## How crystals that contain tin compare in density, band gap and volume per atom

For 15 crystals that contain tin, we calculate the density, band gap and volume per atom with HSE06, running the calculations in VASP, and collect the results in the table below.

| crystal | density (g/cm³) | band gap (eV) | volume per atom (Å³) |
|---|---|---|---|
| Si2SnO6 (C222) | 3.094 | 5.28 | 16.2 |
| GeSnS4 (I-4) | 3.280 | 3.40 | 27.0 |
| CsSnI3 (Cmcm) | 4.532 | 2.39 | 46.3 |
| ZrSnS4 (P-4m2) | 3.952 | 1.78 | 23.7 |
| ZnAg2SnS4 (I-42m) | 4.728 | 1.44 | 23.2 |
| ZnIn2SnP4 (Pmm2) | 4.588 | 1.13 | 24.3 |
| Cu2HgSnS4 (I-42m) | 5.527 | 0.85 | 21.6 |
| Mg4ZnSnO6 (P-3m1) | 5.046 | 0.85 | 10.3 |
| MgIn2SnAs4 (I-4) | 4.994 | 0.77 | 27.9 |
| SnPbTeSe (Pm) | 6.807 | 0.75 | 32.5 |
| Be2SiSnSb3As (P1) | 5.113 | 0.63 | 24.6 |
| MgSnPbSe3 (P3m1) | 6.318 | 0.55 | 25.7 |
| Cu2HgSnTe4 (Ama2) | 6.540 | 0.46 | 30.4 |
| SiGe2Sn (Pmm2) | 4.865 | 0.17 | 24.9 |
| Sn2PbS3 (P-3m1) | 5.944 | 0.00 | 25.2 |

- Where the density is higher, the band gap tends to be smaller.
- The trend does not hold for Cu2HgSnS4 and SiGe2Sn. The density of Cu2HgSnS4 (5.527 g/cm³) exceeds that of SiGe2Sn (4.865 g/cm³), while the band gap of Cu2HgSnS4 (0.85 eV) is larger than the 0.17 eV of SiGe2Sn.
- The largest band gap belongs to Si2SnO6 (5.28 eV) and the smallest to Sn2PbS3 (0.00 eV).